Listed below are the minimum direct gaps of 9 crystals of space group P6_3/mmc. The values were calculated with ABINIT at the G0W0@LDA level. The crystal structures had been relaxed beforehand with PBEsol. The mean atomic mass is not a calculated result but follows directly from the chemical formula.

| crystal | minimum direct gap (eV) | mean atomic mass (u) |
|---|---|---|
| ScN | 2.3 | 29 |
| CsBr | 6.6 | 106 |
| K2S | 4.0 | 37 |
| Cs2S | 3.9 | 99 |
| CsF | 7.7 | 76 |
| Na2S | 3.2 | 26 |
| Rb2S | 3.7 | 68 |
| C | 6.7 | 12 |
| AlN | 5.0 | 20 |

The minimum direct gap and the mean atomic mass of the listed crystals do not appear to be correlated in any clear way. CsBr and C have nearly the same minimum direct gap (6.6 eV and 6.7 eV) but clearly different mean atomic masses (106 u and 12 u).